This table holds surface energy, electron affinity and band gap for 19 films with (110) faces. The calculations used r2SCAN as implemented in the unnamed code.

| crystal | crystal structure | film | surface energy (J/m²) | electron affinity (eV) | band gap (eV) |
|---|---|---|---|---|---|
| SrF2(110) | fluorite | 10.4 Å | 0.652 | 0.504 | 6.288 |
| CuCl(110) | zinc blende | 9.4 Å | 0.077 | 3.874 | 1.471 |
| MgSiO3(110) | Cmcm | 5.2 Å | 1.087 | 2.720 | 4.331 |
| LiH(110) | rock salt | 11.4 Å | 0.785 | 0.909 | 3.694 |
| HgTe(110) | zinc blende | 14.0 Å | 0.146 | 4.484 | 0.586 |
| MgVO3(110) | Cmcm | 14.0 Å | 1.292 | 3.110 | 1.361 |
| LaH3(110) | Fm-3m | 11.7 Å | 0.762 | 1.643 | 1.222 |
| K2O(110) | antifluorite | 11.2 Å | 0.396 | 1.101 | 1.420 |
| ZnCdO2(110) | P4/mmm | 11.5 Å | 0.579 | 4.401 | 0.185 |
| ZrCoBi(110) | half-Heusler | 4.4 Å | 1.440 | 3.639 | 0.324 |
| InAs(110) | zinc blende | 6.5 Å | 0.613 | 4.393 | 0.738 |
| Bi2SeO6(110) | Ccce | 8.0 Å | 0.281 | 3.727 | 3.145 |
| Li4HN(110) | I4_1/a | 3.4 Å | 0.786 | 1.249 | 1.494 |
| SiGeO4(110) | C222_1 | 15.0 Å | 1.123 | 3.578 | 5.027 |
| GaP(110) | zinc blende | 5.8 Å | 0.972 | 4.968 | 0.678 |
| In2AsP(110) | I-42d | 17.2 Å | 0.652 | 4.211 | 1.020 |
| CdS(110) | zinc blende | 6.2 Å | 0.496 | 3.946 | 2.159 |
| LiGe2N3(110) | Cmc2_1 | 9.6 Å | 1.524 | 2.986 | 2.878 |
| NaH(110) | rock salt | 10.2 Å | 0.528 | 0.880 | 3.472 |

Across the table, the electron affinity ranges from 0.504 eV for SrF2(110) to 4.968 eV for GaP(110). In most cases, the crystal with the larger electron affinity has the smaller band gap. Compare Bi2SeO6(110) and LaH3(110). Bi2SeO6(110) has a larger electron affinity (3.727 eV, against 1.643 eV for LaH3(110)), but a larger band gap (3.145 eV, against 1.222 eV). The electron affinity of ZrCoBi(110) is 3.639 eV, close to the 3.578 eV of SiGeO4(110). Yet the band gap is 0.324 eV for ZrCoBi(110) and 5.027 eV for SiGeO4(110).